Point defects in crystals that contain nitrogen: distance to the site's neighbours and change in volume per atom

Each row is one of 12 point defects in crystals that contain nitrogen. The columns give the distance to the site's neighbours and change in volume per atom. These are calculated values, obtained with PET-MAD-S 1.6 in UPET.

| crystal | crystal structure | defect | mean distance to neighbours (Å) | change in volume (%) |
|---|---|---|---|---|
| V2CN | P4/mmm | B-doped, cell of 32 atoms | 2.08 | 0.5 |
| Ga3In2N5 | R3m | 6.67% O | 2.11 | -0.4 |
| Ti4CN3 | Pmmm | 16.7% O | 2.22 | 0.3 |
| YSc2Al2N5 | R3m | O-doped, cell of 40 atoms | 2.24 | 0.2 |
| Nb2MoCN2 | P-6m2 | Ru-doped, cell of 24 atoms | 2.26 | 0.7 |
| ZrNbCN | R3m | 14.3% B | 2.28 | 0.6 |
| Zr2AlN | P6_3/mmc | 12.5% O | 2.30 | -0.2 |
| Ta2NbN3 | P3 | 25% Sb | 2.35 | 6.4 |
| WMoN2 | P6_3/mmc | 12.5% Sn | 2.40 | 2.8 |
| InN | zinc blende | 12.5% S | 2.45 | 6.4 |
| Ca2N | R-3m | 14.3% C | 2.48 | 3.5 |
| Ga2AsN | P-4m2 | Sb-doped, cell of 32 atoms | 2.59 | 5.8 |

As a rule of thumb, a larger distance to the site's neighbours comes with a larger change in volume per atom in this table. Some crystals do not follow it. The trend does not hold for Zr2AlN with 12.5% O and B-doped V2CN. Distance to the site's neighbours: 2.30 Å for Zr2AlN with 12.5% O, 2.08 Å for B-doped V2CN. Change in volume per atom: -0.2 % for Zr2AlN with 12.5% O, 0.5 % for B-doped V2CN. So Zr2AlN with 12.5% O has the larger distance to the site's neighbours, but its change in volume per atom is smaller. 4 crystals in the table contain carbon. Their mean change in volume per atom is 0.5 %, against 3.1 % for the rest.